The 8 crystals that contain cadmium in the table were treated with PET-OMat-S in UPET, and their elastic constant C13 and formation energy are given as calculated.

```
crystal,structure,C13 (GPa),formation energy (eV/atom)
Mg4CdS5,P3m1,38,-1.27
Mg4CdTeS4,R3m,35,-1.16
Mg6Cd2Se3S5,P3m1,34,-1.17
ZnCdHgSe3,P3m1,31,-0.48
Cd5Te2S3,R3m,30,-0.53
CdPb4Te4Se,R3m,30,-0.41
Cd2TeSe,R3m,26,-0.53
CdSnTeSe,R3m,18,-0.37
```

Crystals with a higher elastic constant C13 tend to have a lower formation energy. Compared with Cd5Te2S3, ZnCdHgSe3 has a higher elastic constant C13 (31 GPa against 30 GPa) but a higher formation energy (−0.48 eV/atom against −0.53 eV/atom), contrary to the trend. Crystals that contain magnesium, 3 in number, average −1.20 eV/atom in formation energy, while the remainder average −0.46 eV/atom. At the top of the formation energy scale stands CdSnTeSe with −0.37 eV/atom, at the bottom Mg4CdS5 with −1.27 eV/atom.